Crystals of two elements: calculated elastic constant C12, shear modulus, volume per atom and elastic constant C44

The following table gives calculated elastic constant C12, shear modulus, volume per atom and elastic constant C44 for 15 crystals of two elements. The calculations used vdW-DF-C09 and were carried out in SIESTA 5.4.2.

\begin{tabular}{lrrrr}
\hline
crystal & C12 (GPa) & shear modulus (GPa) & volume per atom (Å³) & C44 (GPa) \\
\hline
VRu3 (Cu3Au type) & 244 & 149 & 13.37 & 197.42 \\
Li3As (Fm-3m) & 32 & 36 & 14.47 & 62.14 \\
ZnAg (CsCl type) & 123 & 33 & 15.14 & 85.24 \\
VS2 (CdI2 type) & 33 & 43 & 16.25 & 25.18 \\
TiS2 (CdI2 type) & 31 & 36 & 18.16 & 21.12 \\
HfCd2 (cubic Laves) & 77 & 54 & 20.23 & 56.14 \\
AlP (wurtzite) & 58 & 43 & 20.88 & 34.16 \\
HfS2 (CdI2 type) & 30 & 33 & 21.30 & 16.45 \\
MnCl2 (R-3m) & 24 & 15 & 21.60 & 9.00 \\
ZrS2 (CdI2 type) & 29 & 32 & 21.74 & 16.68 \\
AgPb (CsCl type) & 68 & 11 & 23.12 & 21.26 \\
CdCl2 (R-3m) & 23 & 12 & 23.93 & 8.72 \\
CdCl2 (CdI2 type) & 22 & 13 & 23.98 & 9.07 \\
LaZn (CsCl type) & 55 & 29 & 24.88 & 48.08 \\
LiLa (CsCl type) & 23 & 13 & 27.65 & 27.97 \\
\hline
\end{tabular}

In most rows, a larger volume per atom is paired with a lower shear modulus. Treat this as a tendency, not a rule. A counterexample: AlP (volume per atom 20.88 Å³, shear modulus 43 GPa) and ZnAg (volume per atom 15.14 Å³, shear modulus 33 GPa). The volume per atom of AlP is larger, yet its shear modulus is higher. A second exception is HfCd2, which has a larger volume per atom than Li3As (20.23 Å³ against 14.47 Å³), yet its shear modulus is higher than that of Li3As (54 GPa against 36 GPa).